Calculated values of maximum atomic spin moment, density of states near the Fermi level and degree of spin polarisation near the Fermi level follow for 7 crystals of three elements. Method: PBEsol. Program: VASP 6.6.1. Relaxation of the structures was done first, with LDA. The column of mean atomic mass needs no calculation, only the formula.

```json
[
  {"crystal": "Co2Ni2Cu", "structure": "R3m", "max. spin moment of an atom (μB)": 1.582, "DOS within 0.2 eV of the Fermi level (states/eV per atom)": 1.04, "mean atomic mass (u)": 60, "degree of spin polarisation (%)": 67.8},
  {"crystal": "CrFePd6", "structure": "I4mm", "max. spin moment of an atom (μB)": 3.169, "DOS within 0.2 eV of the Fermi level (states/eV per atom)": 1.00, "mean atomic mass (u)": 93, "degree of spin polarisation (%)": 23.2},
  {"crystal": "MnFe2Si", "structure": "Heusler", "max. spin moment of an atom (μB)": 2.389, "DOS within 0.2 eV of the Fermi level (states/eV per atom)": 0.99, "mean atomic mass (u)": 49, "degree of spin polarisation (%)": 98.2},
  {"crystal": "NaFeO2", "structure": "R-3m", "max. spin moment of an atom (μB)": 0.933, "DOS within 0.2 eV of the Fermi level (states/eV per atom)": 0.80, "mean atomic mass (u)": 28, "degree of spin polarisation (%)": 100.0},
  {"crystal": "Fe2Co3Ni3", "structure": "P-4m2", "max. spin moment of an atom (μB)": 2.645, "DOS within 0.2 eV of the Fermi level (states/eV per atom)": 0.77, "mean atomic mass (u)": 58, "degree of spin polarisation (%)": 42.0},
  {"crystal": "Fe3CoB2", "structure": "Fmm2", "max. spin moment of an atom (μB)": 1.724, "DOS within 0.2 eV of the Fermi level (states/eV per atom)": 0.72, "mean atomic mass (u)": 41, "degree of spin polarisation (%)": 1.7},
  {"crystal": "MnCdTe2", "structure": "P-3m1", "max. spin moment of an atom (μB)": 3.938, "DOS within 0.2 eV of the Fermi level (states/eV per atom)": 0.57, "mean atomic mass (u)": 106, "degree of spin polarisation (%)": 10.8}
]
```

At the top of the range in maximum atomic spin moment stands MnCdTe2, with 3.938 μB. At the bottom stands NaFeO2, with 0.933 μB. Crystals with a larger maximum atomic spin moment mostly have a higher mean atomic mass as well. One exception: MnFe2Si has a larger maximum atomic spin moment than Co2Ni2Cu, 2.389 μB against 1.582 μB, but a lower mean atomic mass, 49 u against 60 u.